Calculated surface energy and density of states near the Fermi level of films with (110) faces

For 8 films with (110) faces, the surface energy and density of states near the Fermi level were calculated with PBE using Quantum ESPRESSO 7.5, and the results are collected in the following table.

| crystal | crystal structure | film | surface energy (J/m²) | DOS within 0.2 eV of the Fermi level (states/eV per atom) |
|---|---|---|---|---|
| CoCuAs4(110) | P-1 | 8.7 Å | 0.443 | 0.6 |
| Sc2BC2(110) | I4/mmm | 9.4 Å | 1.159 | 0.3 |
| Al2NiCu(110) | P4/mmm | 8.2 Å | 1.285 | 0.4 |
| NiCu5(110) | C2/m | 9.8 Å | 1.691 | 0.4 |
| Nb3ZnNi(110) | I4mm | 7.0 Å | 1.869 | 1.0 |
| NiCuIrRu(110) | Pmm2 | 6.5 Å | 2.049 | 1.2 |
| CoNi2Cu(110) | P4mm | 3.5 Å | 2.066 | 1.5 |
| AlRu(110) | CsCl type | 12.7 Å | 2.271 | 0.9 |

At one end of the range lies CoNi2Cu(110), with a density of states near the Fermi level of 1.5 states/eV per atom. At the other lies Sc2BC2(110), with 0.3 states/eV per atom. A tendency can be seen for the surface energy to be higher in crystals whose density of states near the Fermi level is higher. Compared with AlRu(110), NiCuIrRu(110) has the higher density of states near the Fermi level (1.2 states/eV per atom against 0.9 states/eV per atom). Even so, its surface energy is lower: 2.049 J/m² against 2.271 J/m².